### Change in volume per atom and distance to the site's neighbours for point defects in crystals that contain arsenic

Here we collect 8 point defects in crystals that contain arsenic. For each one the table gives the change in volume per atom and distance to the site's neighbours, calculated with PBEsol using VASP.

```
crystal	crystal structure	defect	change in volume (%)	mean distance to neighbours (Å)
Al2Ga2InAs5	R3m	16.7% Sn	2.16	2.6616
In5As4P	Cm	10% Zn	-2.87	2.4287
Al3GaAs2P2	Cm	Ge-doped, cell of 32 atoms	0.10	2.4261
GaIn2AsP2	P3m1	12.5% Te	3.86	2.7887
AlGa2As3	Cm	16.7% S	-0.15	2.4249
AlGa2Sb2As	P2_1	Zn-doped, cell of 24 atoms	-0.90	2.5797
AlGa2As2P	Imm2	10% Pb, −1% biaxial strain in the (010) plane	1.88	2.6880
AlGaIn2As4	I-4	Sn-doped, cell of 32 atoms	2.49	2.6372
```

Crystals with a larger distance to the site's neighbours tend to have a larger change in volume per atom as well, though not in every case. Compare In5As4P with 10% Zn with AlGa2As3 with 16.7% S: In5As4P with 10% Zn has a larger distance to the site's neighbours (2.4287 Å versus 2.4249 Å), and still its change in volume per atom of -2.87 % is smaller than the -0.15 % of AlGa2As3 with 16.7% S. Compare In5As4P with 10% Zn and Ge-doped Al3GaAs2P2. Their distance to the site's neighbours is close (2.4287 Å versus 2.4261 Å), while their change in volume per atom is not (-2.87 % versus 0.10 %).